### Crystals that contain potassium: minimum direct gaps

The table lists the minimum direct gaps of 8 crystals that contain potassium, calculated with HSE06@PBE in GPAW. Before these calculations, each structure was relaxed with PBEsol. Mean atomic masses are taken from the formula and were not calculated.

```
crystal    structure  minimum direct gap (eV)  mean atomic mass (u)
K2Be2SbAs      P-6m2                     1.32                 48.82
K2Be2BiAs      P-6m2                     0.85                 63.35
CsKICl        P4/mmm                     4.94                 83.59
KTaO3            R-3                     6.59                 53.61
K2NbBiO6       Fm-3m                     2.17                 47.61
K2NbBiO6          R3                     2.68                 47.61
KTeCN           Pbcm                     3.66                 48.18
K4BeP2          R-3m                     1.95                 32.48
```

KTaO3 has the largest minimum direct gap in the table (6.59 eV), and K2Be2BiAs has the smallest (0.85 eV). Knowing the minimum direct gap of a crystal in this table says little about its mean atomic mass. Mean minimum direct gap: 1.37 eV for the 3 crystals that contain beryllium, 4.01 eV for the rest.